## Computed band gap, mean nearest-neighbour distance and ionisation energy for a set of films that contain strontium

The table lists the band gap, mean nearest-neighbour distance and ionisation energy of 11 films that contain strontium, calculated with r2SCAN in VASP.

```
crystal         crystal structure                     film  band gap (eV)  mean nearest-neighbour distance (Å)  ionisation energy (eV)
SrS(001)                rock salt                   12.0 Å            3.0                                 2.99                    4.74
SrBrF(100)                 P4/nmm                    4.2 Å            5.5                                 2.65                    7.38
SrWO4(001)                 I4_1/a                    5.9 Å            4.9                                 1.91                    7.38
SrCuSb(11-20)            P6_3/mmc                    4.5 Å            1.4                                 2.68                    3.94
Sr4MgZnN4(100)               Cmmm                    5.4 Å            0.5                                 2.16                    3.00
Sr3P4(010)                   Fdd2                   12.9 Å            1.1                                 2.58                    3.33
Sr2HfSnO6(100)               I4/m                    8.5 Å            3.0                                 2.11                    6.24
SrTe(001)                       –  13 Å, Sr at the surface            2.3                                 3.32                    4.74
SrZrO3(001)                  Pnma                   11.5 Å            4.2                                 2.12                    6.01
SrCaPCl(110)               P4/mmm                   12.1 Å            1.0                                 2.88                    3.49
SrSe(110)               rock salt                   11.0 Å            2.1                                 3.06                    4.18
```

Where the band gap is larger, the ionisation energy is usually higher too, although the relation is not strict. Sr3P4(010) does not follow this pattern: its band gap is larger than that of SrCaPCl(110) (1.1 eV against 1.0 eV), yet its ionisation energy is lower (3.33 eV against 3.49 eV). Among the 3 crystals that contain oxygen, the band gap averages 4.0 eV. Among the remaining crystals it averages 2.1 eV.